Below are calculated values for 10 crystals of space group I4_1/amd. The table gives the mean nearest-neighbour distance, Young's modulus, transverse speed of sound and longitudinal speed of sound, computed with PBEsol in VASP.

```
crystal  mean nearest-neighbour distance (Å)  Young's modulus (GPa)  transverse speed of sound (km/s)  longitudinal speed of sound (km/s)
CrB                                     1.95                    585                               6.2                                10.0
YInN2                                   2.30                    246                               3.7                                 6.5
SnSiO4                                  1.71                    236                               4.1                                 7.7
LuAsO4                                  1.79                    168                               3.1                                 5.8
ScNO4                                   1.50                    163                               4.2                                 7.8
Ge                                      2.65                    107                               2.5                                 4.5
LaSi2                                   2.60                    102                               2.8                                 5.2
SiSn2                                   2.77                     91                               2.4                                 4.2
CaMoO4                                  1.87                     74                               2.7                                 5.5
AuCl                                    2.29                      9                               0.6                                 1.7
```

Of all crystals in the table, SiSn2 has the largest mean nearest-neighbour distance and ScNO4 the smallest. The mean nearest-neighbour distance and the longitudinal speed of sound tend to move in opposite directions. A larger mean nearest-neighbour distance usually comes with a lower longitudinal speed of sound. CrB and SnSiO4 break the tendency. With 1.95 Å, CrB has a larger mean nearest-neighbour distance than SnSiO4, which has 1.71 Å. Yet the longitudinal speed of sound of CrB, 10.0 km/s, is higher than that of SnSiO4, 7.7 km/s. A similar mean nearest-neighbour distance does not mean a similar longitudinal speed of sound. YInN2 has 2.30 Å and AuCl has 2.29 Å, but their longitudinal speeds of sound are 6.5 km/s and 1.7 km/s.